### Computed change in volume per atom and distance to the site's neighbours across point defects in crystals that contain oxygen

Here are change in volume per atom and distance to the site's neighbours for 8 point defects in crystals that contain oxygen. Every value was calculated with PET-OMat-S, using UPET.

| crystal | crystal structure | defect | change in volume (%) | mean distance to neighbours (Å) |
|---|---|---|---|---|
| Ba3Zr2O7 | I4/mmm | As-doped, cell of 24 atoms | 9.52 | 2.6214 |
| SrZrO3 | Pnma | S-doped, cell of 40 atoms | 2.73 | 2.4321 |
| SrSnB2O6 | R-3 | Bi-doped, cell of 40 atoms | 2.93 | 2.2756 |
| MgFe2SnO6 | R3 | Au-doped, cell of 40 atoms | 1.97 | 2.2593 |
| Mg4ZnO5 | I4/m | In-doped, cell of 40 atoms | 3.22 | 2.2425 |
| ScAl2BiO6 | R3 | Ge-doped, cell of 40 atoms | -1.09 | 2.1923 |
| TaVO5 | Pnma | W-doped, cell of 28 atoms | 1.86 | 1.8069 |
| YPO4 | I4_1/amd | As-doped, cell of 36 atoms | 1.91 | 1.7070 |

In general, a larger change in volume per atom comes with a larger distance to the site's neighbours in this table. Not every crystal follows the trend. For In-doped Mg4ZnO5 the change in volume per atom is 3.22 %, larger than the 2.73 % of S-doped SrZrO3, and still its distance to the site's neighbours (2.2425 Å) is smaller than that of S-doped SrZrO3 (2.4321 Å). Another case that goes against the trend is As-doped YPO4 versus Ge-doped ScAl2BiO6. As-doped YPO4 has the larger change in volume per atom (1.91 % against -1.09 %), yet its distance to the site's neighbours of 1.7070 Å is smaller than the 2.1923 Å of Ge-doped ScAl2BiO6. As-doped Ba3Zr2O7 has the largest change in volume per atom here (9.52 %), and Ge-doped ScAl2BiO6 the smallest (-1.09 %).